Table of band gaps for crystals of space group Cmme that contain oxygen

Here we look at 8 crystals of space group Cmme that contain oxygen. Their band gaps were calculated in VASP with r2SCAN, and the table below shows the results. All calculations start from structures that were relaxed with PBE in a previous step. Keep in mind that the mean atomic mass needs no calculation at all: the formula alone determines it.

| crystal | mean atomic mass (u) | band gap (eV) |
|---|---|---|
| InHgO | 110.47 | 0.000 |
| InAuO | 109.26 | 0.000 |
| TlCuO | 94.64 | 0.000 |
| NdClO | 65.23 | 1.745 |
| InCuO | 64.79 | 0.000 |
| CuAgO | 62.47 | 0.477 |
| LiCuO | 28.83 | 1.391 |
| Mg2ZnSiO5 | 24.67 | 2.994 |

On the whole, the mean atomic mass falls as the band gap rises: where the band gap is larger, the mean atomic mass is usually lower. You can see an exception in NdClO and CuAgO: NdClO has the larger band gap of the two, 1.745 eV compared with 0.477 eV, and still its mean atomic mass (65.23 u) is higher than that of CuAgO (62.47 u).